## Calculated shear modulus, static permittivity, refractive index and Debye temperature of crystals of three elements

For 10 crystals of three elements, we calculated the shear modulus, static permittivity, refractive index and Debye temperature with PBEsol in the unnamed code, and the results are collected in the table below.

```
crystal	structure	shear modulus (GPa)	static relative permittivity	long-wavelength refractive index	elastic Debye temperature (K)
NaInS2	Pna2_1	9.66	7.50	2.132	196.79
RbBF4	Cmcm	5.56	4.26	1.315	184.72
Si3GeO8	C2/m	186.58	11.87	1.923	1018.66
Y3NbO7	Pnma	76.88	25.33	2.198	527.60
Ca2ClF3	R3m	23.62	7.36	1.593	373.18
ScAl5N6	P3m1	87.24	9.81	2.256	766.88
Ti2N2O	Cmc2_1	28.02	11.85	2.451	415.33
LiAgCl2	Pmmn	12.66	18.79	2.025	221.24
ThSn2O6	P-31m	65.40	15.12	2.074	409.38
ThHf2O6	C2/m	61.38	16.69	2.085	361.79
```

Among the crystals listed, the highest shear modulus is found for Si3GeO8, at 186.58 GPa, while RbBF4 has the lowest, at 5.56 GPa. A higher Debye temperature is, for most entries, accompanied by a higher shear modulus. Exceptions do occur. Ca2ClF3 has a higher Debye temperature than ThHf2O6 (373.18 K against 361.79 K), yet its shear modulus is lower (23.62 GPa against 61.38 GPa). For the 5 entries that contain oxygen, the mean shear modulus is 83.65 GPa, against 27.75 GPa for the others.